Computed data for crystals of space group Pmmm that contain platinum: lattice parameter b and volume per atom

For 16 crystals of space group Pmmm that contain platinum, the table gives the lattice parameter b and volume per atom as calculated with PBE in the unnamed plane-wave code.

```
crystal        b (Å)  volume per atom (Å³)
Fe2Ni5Pt        3.62                11.835
Fe5Ni4Pt        3.60                11.920
Ni2PdPt         3.62                13.341
Zn4Ni2PdPt      3.37                13.348
Fe3Co4Pt5       3.80                13.360
CoNiPdPt        3.82                13.395
Zn2NiPt         3.42                13.411
Co2PdPt         3.74                13.442
FeCoNi2Pd2Pt2   3.83                13.541
FeNiPdPt        3.85                13.669
MnCoPdPt        3.84                13.927
Fe2PdPt         3.76                13.949
CoPdPtRu        3.81                14.109
NiPtW2          3.99                14.594
Mn2PdPt         3.68                14.704
CoAgPdPt        3.90                15.084
```

The crystals with a larger volume per atom mostly also have a larger lattice parameter b. One exception is Mn2PdPt, whose volume per atom (14.704 Å³) is larger than that of FeCoNi2Pd2Pt2 (13.541 Å³) while its lattice parameter b (3.68 Å) is smaller than that of FeCoNi2Pd2Pt2 (3.83 Å).

NiPtW2 has the largest lattice parameter b in the table (3.99 Å), and Zn4Ni2PdPt has the smallest lattice parameter b (3.37 Å). Averaged over the 7 crystals that contain cobalt, the lattice parameter b is 3.82 Å. The remaining crystals average 3.66 Å.